# Point defects in crystals that contain nitrogen: calculated change in volume per atom and substitution energy

The table below lists the calculated change in volume per atom and substitution energy of 10 point defects in crystals that contain nitrogen. All values were obtained with PBEsol in VASP.

```
crystal,crystal structure,defect,change in volume (%),substitution energy (eV)
TaN,WC type,"Zr-doped, cell of 36 atoms",0.67,-0.13
LaTiNO2,I2_12_12_1,"Zr-doped, cell of 30 atoms",-1.32,1.58
VFeN2,P-4m2,"W-doped, cell of 32 atoms",1.10,1.70
InN,wurtzite,"Cd-doped, cell of 36 atoms",0.26,2.21
HfTiN2,Pmmm,"S-doped, +0.5% biaxial strain in the (100) plane, cell of 32 atoms",1.51,2.21
TiN,NiAs type,"C-doped, cell of 36 atoms",0.41,2.31
Sc4Al2GaInN8,P2/m,"Ge-doped, cell of 32 atoms",1.25,3.07
TaMoN2,P-3m1,"Sn-doped, cell of 36 atoms",2.03,3.87
MgSiN2,Pna2_1,"Ag-doped, cell of 32 atoms",1.13,4.69
Zr2Hf2N3,R3m,"Bi-doped, cell of 28 atoms",3.02,6.61
```

As a rule, though not without exceptions, a larger change in volume per atom goes along with a higher substitution energy in this set. The trend does not hold for Zr-doped TaN and Cd-doped InN. Although the change in volume per atom of Zr-doped TaN, 0.67 %, is larger than that of Cd-doped InN, 0.26 %, its substitution energy is lower, at -0.13 eV against 2.21 eV. Another case that runs against the trend involves W-doped VFeN2 and C-doped TiN. Although the change in volume per atom of W-doped VFeN2 is larger (1.10 % versus 0.41 %), its substitution energy (1.70 eV) is lower than that of C-doped TiN (2.31 eV). The highest substitution energy in the table belongs to Bi-doped Zr2Hf2N3 (6.61 eV), and the lowest belongs to Zr-doped TaN (-0.13 eV).

The defects studied carry no charge, and their energies are for atoms exchanged with the pure elements.